**Point defects in crystals that contain sulfur and their maximum shift of a host atom and outward shift of the neighbours**

This table collects calculated maximum shift of a host atom and outward shift of the neighbours for 18 point defects in crystals that contain sulfur, obtained with PET-OMat-S as implemented in UPET 0.3.1.

\begin{tabular}{lrrrr}
\hline
crystal & crystal structure & defect & max. shift of a host atom (Å) & mean outward shift of neighbours (Å) \\
\hline
Cd3SeS2 & P3m1 & S vacancy (site 1 of 2), cell of 53 atoms & 0.92 & -0.194 \\
SiS2 & I-42d & Si vacancy, cell of 23 atoms & 0.86 & -0.529 \\
Cd6SeS5 & Cm & S vacancy (site 4 of 5), cell of 23 atoms & 0.78 & -0.183 \\
TiSeS & – & S vacancy, sheet, cell of 35 atoms & 0.44 & 0.435 \\
MnSO4 & Cmcm & Mn vacancy, cell of 35 atoms & 0.40 & 0.315 \\
BiSbS3 & – & Sb vacancy, sheet, cell of 19 atoms & 0.39 & -0.009 \\
Ga8Se7S & – & Ga-on-Se antisite (site 3 of 3), sheet, cell of 32 atoms & 0.25 & 0.192 \\
TaWS4 & – & W vacancy, sheet, cell of 35 atoms & 0.19 & 0.160 \\
Pb3TeSeS & P3m1 & Se-on-Pb antisite (next to 3 S and 3 Se), cell of 24 atoms & 0.18 & 0.066 \\
ZnCd2S3 & Imm2 & Cd-on-Zn antisite, cell of 30 atoms & 0.18 & 0.165 \\
Y2CS & R-3m & C-on-S antisite, cell of 28 atoms & 0.15 & -0.151 \\
ZrSnSe2S2 & – & S-on-Se antisite, sheet, cell of 36 atoms & 0.15 & -0.023 \\
Zn3Cd3Se2S4 & P3m1 & Zn vacancy (site 3 of 3), cell of 35 atoms & 0.14 & -0.057 \\
AgBiS2 & R-3m & Bi-on-Ag antisite, cell of 28 atoms & 0.09 & 0.034 \\
TaCu3S4 & P-43m & Cu-on-Ta antisite, cell of 32 atoms & 0.08 & -0.041 \\
WS2 & – & W-on-S antisite, sheet, cell of 36 atoms & 0.07 & 0.028 \\
Co2NiS4 & spinel & Ni vacancy, cell of 27 atoms & 0.04 & 0.037 \\
ZrHf2Se3S3 & – & S-on-Se antisite (next to 1 Hf and 2 Zr), sheet, cell of 27 atoms & 0.03 & -0.020 \\
\hline
\end{tabular}

In this set of crystals, the outward shift of the neighbours does not follow the maximum shift of a host atom in any clear way. For outward shift of the neighbours, the extremes are the S vacancy in TiSeS with 0.435 Å and the Si vacancy in SiS2 with -0.529 Å.